## Numerical results for films that contain phosphorus: electron affinity and minimum direct gap

The following table holds the electron affinity and minimum direct gap of 9 films that contain phosphorus. The values come from calculations in GPAW 26.7.0 with MS2. The crystal structures were relaxed beforehand with PBE.

```
crystal         crystal structure    film  electron affinity (eV)  minimum direct gap (eV)
Ga2AsP(100)                Pmn2_1   4.0 Å                    3.75                     2.11
AlP(10-10)               wurtzite  10.1 Å                    3.76                     2.41
GaP(11-20)               wurtzite   7.8 Å                    3.77                     2.18
GaAlP2(11-20)                P3m1   9.7 Å                    3.87                     2.14
Ga2SbP(110)                Pmn2_1  10.7 Å                    3.96                     1.14
Al2GaAs2P(010)                 Cm   8.0 Å                    4.16                     1.73
B2PN(11-20)                   R3m  10.2 Å                    4.69                     1.11
AlGaInP3(010)                  Cm   6.0 Å                    4.84                     1.03
AlGa2P3(010)                 Imm2   5.8 Å                    5.16                     0.87
```

Of all entries, AlP(10-10) has the largest minimum direct gap (2.41 eV) and AlGa2P3(010) the smallest minimum direct gap (0.87 eV). As a tendency, the crystals with the larger minimum direct gaps have the smaller electron affinities. GaP(11-20) and Ga2AsP(100) depart from this tendency. The minimum direct gap of GaP(11-20) is larger (2.18 eV against 2.11 eV), but its electron affinity is larger (3.77 eV against 3.75 eV).